Calculated surface energy and work function of films that contain nickel

We calculated the surface energy and work function of 12 films that contain nickel with PBEsol, using VASP 6.6.1, and the results are given below.

```
crystal	crystal structure	film	surface energy (J/m²)	work function (eV)
NiO(101)	P4_2/mmc	7.3 Å	1.202	5.181
Ti2NiPtGe2(11-20)	R3m	6.1 Å	2.226	4.328
HfNi2Si(001)	Pmma	12.1 Å	2.700	4.097
KNi2Se2(101)	I4/mmm	7.4 Å	0.426	3.900
Ni3Cu4(100)	C2/m	8.2 Å	2.107	4.776
NiAs(10-10)	NiAs type	12.5 Å	1.025	4.918
HfNiSiGe(100)	Pmn2_1	5.8 Å	1.470	4.303
MnCoNi2(110)	F-43m	5.9 Å	2.261	4.884
CoNi2Si6(100)	I4/mmm	3.8 Å	1.662	4.712
Lu3NiPt2Bi3(010)	Imm2	20.6 Å	1.212	3.764
AlNiCuAg(110)	P4mm	4.1 Å	1.497	4.457
CoNiSi2(010)	Pmc2_1	23.0 Å	3.305	4.253
```

NiO(101) had the largest work function, 5.181 eV, and Lu3NiPt2Bi3(010) the smallest, 3.764 eV. In this set, the work function did not follow the surface energy in any recognisable pattern.